# Point defects in crystals that contain phosphorus: maximum gap near the Fermi level, distance to the site's neighbours and change in volume per atom

The table holds calculated maximum gap near the Fermi level, distance to the site's neighbours and change in volume per atom for 7 point defects in crystals that contain phosphorus. All runs used r2SCAN+D4 in the unnamed plane-wave code.

| crystal | crystal structure | defect | max. gap near the Fermi level (eV) | mean distance to neighbours (Å) | change in volume (%) |
|---|---|---|---|---|---|
| AlInP2 | P-4m2 | Ga-doped, cell of 32 atoms | 1.90 | 2.3824 | −0.05 |
| Ga3AsP2 | Cm | Se-doped, cell of 36 atoms | 1.68 | 2.5296 | 0.43 |
| Al4Ga2As3P3 | P3m1 | Be-doped, cell of 48 atoms | 1.53 | 2.2470 | −1.12 |
| AlGaIn2P4 | Pm | 12.5% Si | 1.22 | 2.4938 | 1.24 |
| Al4SbAs2P | P-42m | N-doped, cell of 64 atoms | 0.77 | 2.0168 | −1.97 |
| ZnCdSi2P4 | I-4 | Sb-doped, cell of 40 atoms | 0.63 | 2.6745 | 2.05 |
| In3AsP2 | P3m1 | Se-doped, cell of 24 atoms | 0.47 | 2.7424 | 2.31 |

As a rule, the change in volume per atom is larger where the distance to the site's neighbours is larger, with some exceptions. Se-doped Ga3AsP2 and AlGaIn2P4 with 12.5% Si do not fit the tendency. With 2.5296 Å against 2.4938 Å, Se-doped Ga3AsP2 has the larger distance to the site's neighbours, while its change in volume per atom of 0.43 % is smaller than the 1.24 % of AlGaIn2P4 with 12.5% Si. The distance to the site's neighbours is largest for Se-doped In3AsP2 and smallest for N-doped Al4SbAs2P, at 2.7424 Å and 2.0168 Å respectively. For the 4 entries that contain aluminium, the mean distance to the site's neighbours comes to 2.2850 Å. For the others it is 2.6488 Å.